We calculated the maximum atomic spin moment, change in volume per atom, density of states near the Fermi level and distance to the site's neighbours of 11 point defects in crystals that contain iron with PBEsol, using VASP 6.6.1. The values are collected below.

```
crystal,crystal structure,defect,max. spin moment of an atom (μB),change in volume (%),DOS within 0.4 eV of the Fermi level (states/eV per atom),mean distance to neighbours (Å)
TiFeO3,R-3,12.5% Mn,3.6,-0.8,0.398,1.94
SrFeO2,P4/mmm,"Bi-doped, cell of 32 atoms",3.0,4.6,0.458,2.19
Li2Fe2AsP,P4mm,"Cr-doped, cell of 24 atoms",1.2,0.6,0.583,2.32
Fe5Si3,P6_3/mcm,"Mn-doped, cell of 32 atoms",1.7,0.3,0.895,2.34
Al2FeIr,Heusler,25% Zn,0.9,0.7,0.796,2.54
Fe3Co2Ni7,Pmm2,14.3% Pt,2.9,4.3,0.845,2.55
MnFe2Ni9,P4/mmm,5.56% Au,3.4,3.0,0.796,2.56
LaFeO3,R-3c,25% Cd,2.7,-2.1,0.489,2.58
Fe3CoNiPt,P4mm,16.7% Al,2.8,1.1,0.904,2.59
FeSb2,I4/mcm,"Zn-doped, cell of 24 atoms",1.7,3.9,0.814,2.85
ZrFe2,cubic Laves,12.5% Ta,1.7,-1.1,1.006,2.87
```

There is a general tendency for the distance to the site's neighbours to be larger in crystals where the density of states near the Fermi level is higher. Compare Mn-doped Fe5Si3 and LaFeO3 with 25% Cd: the density of states near the Fermi level of Mn-doped Fe5Si3 is higher (0.895 states/eV per atom against 0.489 states/eV per atom), while its distance to the site's neighbours of 2.34 Å is smaller than the 2.58 Å of LaFeO3 with 25% Cd. The mean density of states near the Fermi level is 0.448 states/eV per atom for the 3 crystals that contain oxygen and 0.830 states/eV per atom for all others.